Here we turn to 14 crystals that contain vanadium, whose maximum zone-centre phonon frequency without LO shift and formation energy were calculated with PET-MAD-S 1.6. All calculations were made in UPET, and the table below sets out the results.

| crystal | structure | max. phonon at Γ, no LO shift (cm⁻¹) | formation energy (eV/atom) |
|---|---|---|---|
| Ti3Nb2V2N7 | R3m | 616.3 | −1.5183 |
| Ta2V3CN4 | Cm | 669.9 | −1.1752 |
| NbV2CN2 | Immm | 672.7 | −0.9816 |
| ScVC2 | R-3m | 738.8 | −0.6441 |
| Ti2V2WC5 | R3m | 709.0 | −0.6407 |
| ZrVSi2 | Pmc2_1 | 467.6 | −0.5938 |
| Ti2V2Si3Ge | Pm | 479.9 | −0.5408 |
| V4N | Pm-3m | 700.0 | −0.5007 |
| TiV3Rh12 | Im-3m | 255.5 | −0.4889 |
| HfVMoSi6 | P2 | 423.2 | −0.3993 |
| ZrVSiGe | Pmm2 | 364.5 | −0.3801 |
| TaV3Si3Ge | Pmm2 | 415.0 | −0.1845 |
| VZn6Mo | P4/mmm | 268.7 | −0.1006 |
| TiV | R-3m | 245.0 | 0.1974 |

Crystals with a higher maximum zone-centre phonon frequency without LO shift tend to have a lower formation energy, though the rule is not without exceptions. The tendency does not hold for Ti2V2WC5 and Ti3Nb2V2N7. Here the crystal with the higher maximum zone-centre phonon frequency without LO shift, Ti2V2WC5 (709.0 cm⁻¹ against 616.3 cm⁻¹), has the higher formation energy: −0.6407 eV/atom against −1.5183 eV/atom. The same kind of exception appears when TaV3Si3Ge is set beside TiV3Rh12. Here TaV3Si3Ge has the higher maximum zone-centre phonon frequency without LO shift (415.0 cm⁻¹, compared with 255.5 cm⁻¹), and yet its formation energy is higher (−0.1845 eV/atom, compared with −0.4889 eV/atom).